Calculated band gap, ionisation energy and electron affinity (method RPBE, code GPAW) are tabulated for 10 films that contain aluminium. All calculations start from structures previously relaxed with PBE.

| crystal | crystal structure | film | band gap (eV) | ionisation energy (eV) | electron affinity (eV) |
|---|---|---|---|---|---|
| Al5GaAs4P2(010) | Cm | 6.0 Å | 0.366 | 5.12 | 4.76 |
| Al3AsP2(100) | Pmn2_1 | 9.9 Å | 1.007 | 5.53 | 4.52 |
| Al3Sb2P(100) | I-4m2 | 10.6 Å | 0.452 | 4.76 | 4.31 |
| AlAs(110) | zinc blende | 16.2 Å | 1.080 | 5.12 | 4.04 |
| Al2PN(11-20) | R3m | 6.9 Å | 1.430 | 5.22 | 3.79 |
| GaAlSb2(11-20) | P3m1 | 11.0 Å | 0.991 | 4.78 | 3.79 |
| Al2Ga2AsP3(010) | Cm | 7.8 Å | 1.776 | 5.55 | 3.77 |
| AlIn2AsP2(11-20) | P3m1 | 8.3 Å | 1.486 | 5.13 | 3.64 |
| GaAlN2(11-20) | P3m1 | 6.3 Å | 2.227 | 5.69 | 3.47 |
| AlGaB2N4(11-20) | P3m1 | 4.3 Å | 1.571 | 4.82 | 3.25 |

The highest ionisation energy belongs to GaAlN2(11-20) and the lowest ionisation energy to Al3Sb2P(100). Across the table, ionisation energy and band gap largely rise together. The trend does not hold for Al3AsP2(100) compared with AlGaB2N4(11-20). With an ionisation energy of 5.53 eV against 4.82 eV, Al3AsP2(100) still has the smaller band gap, 1.007 eV against 1.571 eV.